We calculated the mean nearest-neighbour distance and density of 20 crystals of space group R-3m at the PBEsol+D3 level with SIESTA. The values are listed in the table below. The mean atomic mass is fixed by the chemical formula and is therefore not a result of the calculations.

```
crystal,mean nearest-neighbour distance (Å),mean atomic mass (u),density (g/cm³)
Bi2Te3,3.104,160.2,8.02
ZnBi2Se4,2.777,114.2,7.65
GaCuO2,1.882,41.3,6.34
As2Te2Se,2.823,96.8,6.25
Sb2Se3,2.847,96.1,6.13
LiInSe2,2.745,69.9,5.59
P2Te2Se,2.710,79.2,5.59
AlAgSe2,2.480,73.2,5.38
MgZnO2,2.102,30.4,5.38
NaAgF2,2.324,42.2,5.29
AlCuO2,1.867,30.6,5.19
NaAgBr2,2.859,72.7,5.07
Sb2S3,2.720,67.9,4.90
AlCuSe2,2.328,62.1,4.82
AlAgS2,2.345,49.7,4.35
CdCl2,2.629,61.1,4.29
LiInS2,2.626,46.5,4.26
LiSbS2,2.671,48.2,4.08
Ca2AsI,2.971,70.5,4.07
K2CaC2O6,1.662,21.7,2.70
```

The mean nearest-neighbour distance ranges from 1.662 Å for K2CaC2O6 to 3.104 Å for Bi2Te3. Crystals with a higher mean atomic mass generally also have a larger mean nearest-neighbour distance, although the trend is not without exceptions. A comparison of ZnBi2Se4 and Ca2AsI runs against this tendency. ZnBi2Se4 has the higher mean atomic mass of the two (114.2 u against 70.5 u), while its mean nearest-neighbour distance (2.777 Å) is smaller than that of Ca2AsI (2.971 Å). AlAgSe2 and Sb2S3 also run counter to the trend: although the mean atomic mass of AlAgSe2 is higher (73.2 u compared with 67.9 u), its mean nearest-neighbour distance, at 2.480 Å, is smaller than that of Sb2S3, at 2.720 Å.